Computed defect formation energy and density of states near the Fermi level of point defects in crystals that contain germanium

In this experiment 16 point defects in crystals that contain germanium were calculated with PBE in VASP, and their defect formation energy and density of states near the Fermi level are set out below.

| crystal | crystal structure | defect | defect formation energy (eV) | DOS within 0.4 eV of the Fermi level (states/eV per atom) |
|---|---|---|---|---|
| Ge7Pb | P3m1 | F interstitial, cell of 33 atoms | −2.4 | 0.158 |
| LiGeB4 | Pmmm | Li-on-Ge antisite, cell of 24 atoms | −1.8 | 0.251 |
| SiGePbC | R3m | C vacancy, cell of 27 atoms | −1.2 | 0.221 |
| W2SiGeO8 | Pmmm | W vacancy (site 2 of 2), cell of 35 atoms | −0.4 | 0.190 |
| Si5Ge2C3 | R3m | Ge-on-Si antisite (site 5 of 5), cell of 30 atoms | 0.6 | 0.220 |
| Si3Ge4Sn | R3m | Ge vacancy (site 4 of 4), cell of 31 atoms | 1.0 | 0.188 |
| ZnGeAsP | R3m | P vacancy, cell of 27 atoms | 1.1 | 0.269 |
| W3Si5Ge | Cm | O interstitial, cell of 28 atoms | 1.2 | 0.197 |
| Si2Ge3C | P3m1 | C-on-Si antisite (site 1 of 2), cell of 24 atoms | 1.3 | 0.126 |
| Si4Ge3Sn | P3m1 | Si vacancy (next to 4 Ge), cell of 31 atoms | 1.9 | 0.172 |
| GeAs | I4mm | Ge interstitial, cell of 33 atoms | 2.1 | 0.304 |
| Si3Ge5Sn2 | R3m | Si vacancy (next to 4 Ge), cell of 29 atoms | 2.1 | 0.238 |
| Ta2W2Si7Ge | Imm2 | Si vacancy (site 3 of 7), cell of 23 atoms | 2.5 | 0.375 |
| Si6Ge5C | P3m1 | Si vacancy (site 6 of 6), cell of 35 atoms | 2.8 | 0.163 |
| Ge3C | P3m1 | C-on-Ge antisite (next to 3 C), cell of 36 atoms | 4.7 | 0.270 |
| Si6GeSnC6 | R3m | Si vacancy (site 3 of 6), cell of 41 atoms | 5.9 | 0.200 |

Ordering the crystals by density of states near the Fermi level does not bring the defect formation energy into any recognisable order. The defects considered carry no charge. Their energies are stated for atoms exchanged with the pure elements.